Computed values for films with (11-20) faces: mean nearest-neighbour distance, minimum direct gap and ionisation energy

Below are the mean nearest-neighbour distance, minimum direct gap and ionisation energy of 13 films with (11-20) faces. All values come from calculations with r2SCAN in the unnamed code.

```
crystal,crystal structure,film,mean nearest-neighbour distance (Å),minimum direct gap (eV),ionisation energy (eV)
CoAgO2(11-20),R-3m,7.1 Å,1.9121,0.284,4.76
InCuO2(11-20),R-3m,9.9 Å,1.9002,0.482,4.50
ScInSe2(11-20),R3m,9.6 Å,2.6745,1.077,4.82
GaInSb2(11-20),R3m,9.1 Å,2.6944,1.145,4.79
Li2SnN2(11-20),P-3m1,6.5 Å,2.0343,1.229,4.53
GaInAs2(11-20),R3m,8.3 Å,2.4866,1.366,5.19
MgGeN2(11-20),P3m1,6.4 Å,1.8428,1.460,5.21
ScTlS2(11-20),P6_3/mmc,9.3 Å,2.6350,1.677,4.52
CdSnO3(11-20),R-3,8.2 Å,2.0592,1.710,7.07
GaInP2(11-20),P3m1,4.0 Å,2.3386,2.262,5.87
Mg4Se3S(11-20),P-6m2,6.7 Å,2.5151,2.955,5.75
MgSe(11-20),wurtzite,6.3 Å,2.5152,3.408,6.29
GaInF6(11-20),R-3,5.2 Å,1.8565,4.675,10.23
```

In this table, the ionisation energy and the mean nearest-neighbour distance show no clear relation to each other. Although CoAgO2(11-20) and GaInSb2(11-20) are nearly equal in ionisation energy, 4.76 eV against 4.79 eV, they differ clearly in mean nearest-neighbour distance, 1.9121 Å against 2.6944 Å.